For 10 crystals of space group R-3m that contain indium, the band gaps given below were computed with Elk at the PBE level. The crystal structures entering these calculations had been optimized with PBEsol. The mean atomic mass is fixed by the chemical formula and therefore does not depend on the calculations.

| crystal | mean atomic mass (u) | band gap (eV) |
|---|---|---|
| NaInF4 | 36 | 4.328 |
| ScInN2 | 47 | 1.895 |
| NaInSe2 | 74 | 1.083 |
| GaInN2 | 53 | 0.598 |
| InAgO2 | 64 | 0.368 |
| AlIn | 71 | 0.000 |
| In | 115 | 0.000 |
| InAgSe2 | 95 | 0.000 |
| Li3In2 | 50 | 0.000 |
| InBi | 162 | 0.000 |

The mean atomic mass generally runs counter to the band gap, being lower in crystals whose band gap is larger. This tendency is not without exceptions. Although NaInSe2 has the larger band gap (1.083 eV against 0.000 eV for Li3In2), its mean atomic mass of 74 u is higher than that of Li3In2, 50 u. With PBE, calculated band gaps typically fall below those obtained experimentally.